Below are the density and volume per atom of 9 crystals that contain indium. All values come from WC calculations run in SIESTA 5.4.2.

| crystal | density (g/cm³) | volume per atom (Å³) |
|---|---|---|
| In4CuAu (I422) | 9.6 | 20.7 |
| GaIn2 (CdI2 type) | 6.9 | 23.9 |
| GaInO3 (P6_3/mmc) | 6.5 | 11.8 |
| InAlSb2 (Cm) | 6.2 | 25.8 |
| LiIn2Ge2 (I4_1/amd) | 5.5 | 23.1 |
| GaIn3As4 (P-43m) | 5.4 | 27.3 |
| AlInSbN (P3m1) | 5.3 | 21.8 |
| In2AsP (R3m) | 5.1 | 27.3 |
| YInAsBr3 (Pmmm) | 4.7 | 30.4 |

- In4CuAu shows the highest density in the table (9.6 g/cm³). The lowest density belongs to YInAsBr3 (4.7 g/cm³).
- The volume per atom mostly decreases as the density increases, with some exceptions.
- InAlSb2 is an exception to this: its density is higher than that of AlInSbN (6.2 g/cm³ against 5.3 g/cm³), yet its volume per atom is larger (25.8 Å³ against 21.8 Å³).
- InAlSb2 has the larger volume per atom of the two and is still denser than AlInSbN. Its atoms are heavier on average (96.3 u against 69.4 u), and this accounts for the difference.
- Averaged over the 3 crystals that contain arsenic, the density is 5.1 g/cm³. For the rest of the table the mean is 6.7 g/cm³.